# Notes on elastic constant C44, volume per atom and elastic constant C13 of crystals that contain aluminium

I ran PET-OMat-S+D3(BJ) calculations in UPET for 9 crystals that contain aluminium and collected their elastic constant C44, volume per atom and elastic constant C13 in the table below.

```
crystal     structure  C44 (GPa)  volume per atom (Å³)  C13 (GPa)
YAlN2          P4/mmm      146.7                 11.93      93.00
AlN          wurtzite      110.7                 10.40      91.64
AlGaSbAs          R3m       28.2                 26.06      30.22
GaAlSb2           R3m       25.5                 28.99      24.55
GaAlAs2           R3m       35.3                 22.86      35.24
AlGa2InS6          R3       20.8                 18.76      52.28
GaAlP2            R3m       43.3                 20.22      42.26
AlCl3            R-3c       42.6                 20.02      28.59
Al8Te4Se3S       P3m1        8.4                 26.95       8.86
```

On the whole, the elastic constant C44 is higher where the elastic constant C13 is higher. One pair that does not fit is AlGa2InS6 (elastic constant C13 52.28 GPa, elastic constant C44 20.8 GPa) and AlCl3 (elastic constant C13 28.59 GPa, elastic constant C44 42.6 GPa). The elastic constant C13 of AlGa2InS6 is higher, and still its elastic constant C44 is lower. Going down the group in the series GaAlP2 43.3 GPa, GaAlAs2 35.3 GPa, GaAlSb2 25.5 GPa, the elastic constant C44 falls at every step. Taking only the 5 crystals that contain gallium, I get a mean elastic constant C44 of 30.6 GPa, against 77.1 GPa for all other entries.